For 14 crystals of three elements I computed the maximum atomic spin moment and volume per atom with PBE. The calculations were carried out in VASP 6.6.1, and the table summarizes the results.

| crystal | structure | max. spin moment of an atom (μB) | volume per atom (Å³) |
|---|---|---|---|
| Rb2NiBi2 | Cmcm | 0.08 | 37.2 |
| FeCo2Se4 | C2/m | 2.14 | 16.6 |
| BaMnF4 | Cmc2_1 | 4.57 | 16.5 |
| Ba5Co17Si8 | Amm2 | 1.29 | 15.8 |
| TmNi2Si2 | I4/mmm | 1.41 | 15.0 |
| LuFe4Ge2 | Pnnm | 2.19 | 14.5 |
| LaFe4P12 | Im-3 | 0.00 | 14.1 |
| NbVSi4 | P2 | 0.00 | 13.9 |
| CoRuP3 | P-4c2 | 0.00 | 13.6 |
| Cr3Ni2Ge | I-42d | 2.74 | 12.9 |
| Mg2Ni8P | P4/mmm | 0.41 | 12.0 |
| CrFeSi | P2_1/m | 1.83 | 11.8 |
| NdCoO3 | cubic perovskite | 2.92 | 10.9 |
| Cr3Co3B | Fd-3m | 0.00 | 10.5 |

Of the crystals in the table, Rb2NiBi2 has the largest volume per atom, 37.2 Å³, and Cr3Co3B has the smallest, 10.5 Å³. The maximum atomic spin moment and the volume per atom show no consistent relation across these crystals.